For this part of the report we calculated the minimum direct gaps of 12 crystals that contain lead using PBEsol in CP2K 2026.2, and the results are collected in the table. The geometries were relaxed first, using r2SCAN, and then kept fixed for these calculations. Only the mean atomic mass is not a calculated result here. It follows from the formula alone.

```
crystal,structure,minimum direct gap (eV),mean atomic mass (u)
CaSn2PbO6,Fm-3m,1.444,58.1
ZrTiPb2O6,I4mm,2.494,64.9
ZrHfPb2O6,Fm-3m,2.335,78.0
BaSn2PbO6,Pmm2,1.464,67.8
PbTiO3,P2_1/m,2.861,60.6
Sr3HfPb2O9,Cmmm,1.069,66.6
SrZrSnPbO6,F-43m,3.322,60.1
TiSnPb2O6,P4/mmm,1.641,67.7
NaHfNbPbO6,F-43m,2.540,59.8
BaTi2PbO6,P4/mmm,1.824,53.6
Na2SrPbS4,I-42m,1.875,58.6
NbPb2BiO6,Amm2,1.783,81.2
```

The minimum direct gap ranges from 1.069 eV for Sr3HfPb2O9 up to 3.322 eV for SrZrSnPbO6. In this table we could not see any clear relation between the mean atomic mass and the minimum direct gap. On average, the minimum direct gap is 2.717 eV for the 3 crystals that contain zirconium and 1.833 eV for the rest.